# Calculated bulk modulus, transverse speed of sound, Young's modulus and longitudinal speed of sound for crystals that contain nickel

Calculated quantities: bulk modulus, transverse speed of sound, Young's modulus and longitudinal speed of sound. Set: 9 crystals that contain nickel. Method: SevenNet-l3i5. Program: SevenNet.

```
crystal        structure  bulk modulus (GPa)  transverse speed of sound (km/s)  Young's modulus (GPa)  longitudinal speed of sound (km/s)
CoNiIrSi6           Imm2               153.9                             1.906                  66.11                               5.385
Ni3PdSi4          Pmc2_1               162.2                             2.663                 123.22                               5.925
HfNiRuSi2           Cccm               177.8                             2.224                 122.05                               5.154
AlNi7             I4/mmm               194.3                             2.979                 195.68                               5.944
V4Co2Ni2Si3Ge       Fmm2               224.0                             2.682                 122.14                               6.839
AlNiRu2          Heusler               238.1                             2.483                 157.83                               5.838
CoNiB               Ima2               257.8                             3.531                 270.46                               6.936
NiIr              P4/mmm               260.5                             2.480                 268.34                               4.906
Fe2NiIr             P2/m               290.7                             2.552                 223.64                               5.648
```

In general, where the longitudinal speed of sound is higher, the transverse speed of sound is higher too. The tendency does not hold for CoNiIrSi6 compared with NiIr. Although the longitudinal speed of sound of CoNiIrSi6 is higher (5.385 km/s against 4.906 km/s), its transverse speed of sound, 1.906 km/s, is lower than the 2.480 km/s of NiIr. The highest longitudinal speed of sound in the table belongs to CoNiB (6.936 km/s), the lowest to NiIr (4.906 km/s). These results do not establish that all listed crystals can be made, and some of them exist only on paper.